**Results for crystals that contain tin: mean nearest-neighbour distance, shear modulus and Poisson's ratio**

Using GPAW at the PBE+D3(BJ) level, we calculated the mean nearest-neighbour distance, shear modulus and Poisson's ratio of 9 crystals that contain tin. The results are tabulated below.

```
crystal	mean nearest-neighbour distance (Å)	shear modulus (GPa)	Poisson's ratio
TiSnF8 (Cmmm)	1.89	39.29	0.1780
PtSnS4 (P2/m)	2.43	30.60	0.2272
LaSnPb2 (P4/mmm)	3.42	27.28	0.2899
TaSnSe4 (P-3m1)	2.68	25.98	0.2389
HfSnSe4 (P-3m1)	2.70	22.52	0.2376
GeSnSe2S2 (Pm)	2.53	22.45	0.2532
ZrHfSn2Se4S4 (C2/m)	2.61	19.59	0.2696
HfSnTe4 (P-3m1)	2.91	14.60	0.2974
SnPbI6 (R3)	2.95	5.56	0.2990
```

Sorting the table by Poisson's ratio shows the shear modulus generally decreasing, with some exceptions. Compare LaSnPb2 with HfSnSe4: the former has the higher Poisson's ratio, at 0.2899 against 0.2376, but its shear modulus of 27.28 GPa is higher than the 22.52 GPa of HfSnSe4. The highest Poisson's ratio in the table belongs to SnPbI6, at 0.2990, and the lowest to TiSnF8, at 0.1780.